Listed here are 9 crystals that contain aluminium with their formation energy and volume per atom. These are calculated values, obtained with r2SCAN in VASP, not measurements. The mean atomic mass needs no calculation of this kind, since it is fixed by the formula of each crystal.

| crystal | formation energy (eV/atom) | volume per atom (Å³) | mean atomic mass (u) |
|---|---|---|---|
| AlInTe2 (I4/mcm) | −0.47 | 31.318 | 99.25 |
| AlGaAu2Se4 (I-4) | −0.47 | 24.349 | 100.82 |
| AlTlAg2S4 (I-4) | −0.57 | 23.344 | 71.92 |
| AlSnAsSe (P4/mmm) | −0.23 | 22.436 | 74.90 |
| Al6O (R-3m) | −0.52 | 21.460 | 25.41 |
| NbAlCuRu (Pmmm) | −0.29 | 14.484 | 71.13 |
| Sc2AlInN4 (P3m1) | −1.33 | 13.704 | 35.97 |
| Al4Ni3Rh (Im-3m) | −0.77 | 12.210 | 48.36 |
| LaAl2BiO6 (P4_2/mcm) | −2.98 | 10.795 | 49.78 |

The volume per atom ranges from 10.795 Å³ for LaAl2BiO6 to 31.318 Å³ for AlInTe2. As a rule, crystals with a higher mean atomic mass also have a larger volume per atom, though the tendency is not strict. LaAl2BiO6 and Al6O show an exception. The mean atomic mass is higher for LaAl2BiO6 (49.78 u, against 25.41 u for Al6O), yet the volume per atom of LaAl2BiO6 is smaller: 10.795 Å³ against 21.460 Å³. The mean atomic mass hardly differs between AlTlAg2S4 and NbAlCuRu, at 71.92 u and 71.13 u. Their volumes per atom, 23.344 Å³ and 14.484 Å³, differ clearly.